The following table gives calculated maximum atomic spin moment, substitution energy and gap between filled and empty levels for 7 point defects in crystals that contain oxygen. The calculations used HSE06 and were carried out with the unnamed code.

```
crystal    crystal structure                      defect  max. spin moment of an atom (μB)  substitution energy (eV)  gap between filled and empty levels (eV)
GeO2                  P3_121   V-doped, cell of 27 atoms                               0.8                    −2.295                                     2.867
MgAl2O4                 Cmcm   P-doped, cell of 70 atoms                               0.4                     9.749                                     2.417
Y2O3                    C2/m  Nb-doped, cell of 30 atoms                               1.1                     4.436                                     2.026
SiO2                P4_2/mnm  Re-doped, cell of 48 atoms                               0.5                     6.358                                     1.920
Si2N2O                Cmc2_1  Au-doped, cell of 40 atoms                               0.3                    11.012                                     1.683
LiLa2FeO6                R-3  Rh-doped, cell of 40 atoms                               2.7                     2.075                                     1.518
MgO2                    Pa-3  Te-doped, cell of 48 atoms                               0.7                    10.091                                     1.456
```

Values of the maximum atomic spin moment lie between 0.3 μB, for Au-doped Si2N2O, and 2.7 μB, for Rh-doped LiLa2FeO6. Crystals with a larger maximum atomic spin moment tend to have a lower substitution energy, although the relation is not strict. The tendency does not hold for Nb-doped Y2O3 and V-doped GeO2. Although the maximum atomic spin moment of Nb-doped Y2O3 is larger (1.1 μB compared with 0.8 μB), its substitution energy, 4.436 eV, is higher than that of V-doped GeO2, −2.295 eV. Defect energies are given for neutral defects, with atoms exchanged with the pure elements.